### Point defects in crystals that contain aluminium: calculated outward shift of the neighbours and maximum gap near the Fermi level

This table contains 13 point defects in crystals that contain aluminium. Their outward shift of the neighbours and maximum gap near the Fermi level were computed in CP2K with LDA.

```
crystal      crystal structure                                                                       defect  mean outward shift of neighbours (Å)  max. gap near the Fermi level (eV)
Al2SbAs                  P-4m2                                          Sb-on-As antisite, cell of 32 atoms                                  0.14                                0.86
ScAlN2                    R-3m         Sc vacancy, +2% biaxial strain in the (0001) plane, cell of 31 atoms                                  0.11                                0.80
Al4Te2SeS                 P3m1                                           Se-on-S antisite, cell of 32 atoms                                  0.06                                0.71
AlGaSbP                    R3m                                          Ga-on-Al antisite, cell of 28 atoms                                  0.00                                0.27
Al2Ga3Sb4As               Imm2                  Ga-on-Al antisite (next to 2 As and 2 Sb), cell of 50 atoms                                  0.00                                0.35
Al4AsP3                  I-42m  P-on-As antisite, −0.5% biaxial strain in the (001) plane, cell of 40 atoms                                 −0.06                                1.37
Al2TeSe                      –                                   Se-on-Te antisite, sheet, cell of 36 atoms                                 −0.07                                1.71
Sc3AlInN5                  R3m                            Al-on-Sc antisite (site 3 of 3), cell of 30 atoms                                 −0.08                                1.06
Sc3AlN4                  P-43m                                          Al-on-Sc antisite, cell of 32 atoms                                 −0.14                                2.47
AlIn4As4P                   Cm                            Al-on-In antisite (site 2 of 4), cell of 30 atoms                                 −0.14                                0.21
AlInCu2O4                P-3m1                                          Al-on-In antisite, cell of 32 atoms                                 −0.20                                0.86
InAlN2                  Pmn2_1                                          Al-on-In antisite, cell of 32 atoms                                 −0.21                                1.40
Ga3AlAs4                  P3m1                                   Ga vacancy (site 3 of 3), cell of 31 atoms                                 −0.24                                0.46
```

The outward shift of the neighbours does not follow the maximum gap near the Fermi level in any clear way here. The mean maximum gap near the Fermi level is 0.36 eV for the 3 crystals that contain gallium and 1.15 eV for all others.